The table lists degree of spin polarisation near the Fermi level, density and maximum atomic spin moment for 6 crystals that contain titanium, calculated with PBE in VASP 6.6.1. The mean atomic mass is not a calculated result but follows from the formula.

```
crystal             degree of spin polarisation (%)  density (g/cm³)  max. spin moment of an atom (μB)  mean atomic mass (u)
Ba2TiCrO6 (P4/mmm)                              100              6.2                              1.90                    47
TiCr4CN4 (P3m1)                                  14              6.3                              0.18                    32
Ba2TiRuO6 (C2/m)                                 35              6.4                              1.31                    52
TiNbCrN3 (Imm2)                                   6              6.6                              2.25                    39
TiSnPbC (P3m1)                                   21              7.4                              1.40                    96
BaTiAl4Au4 (P4mm)                                11              8.7                              0.74                   108
```

Broadly, a crystal with a higher mean atomic mass also has a higher density. An exception: Ba2TiCrO6 has the higher mean atomic mass (47 u against 32 u for TiCr4CN4) but a lower density (6.2 g/cm³ against 6.3 g/cm³). Mean density: 6.4 g/cm³ for the 3 crystals that contain chromium, 7.5 g/cm³ for the others.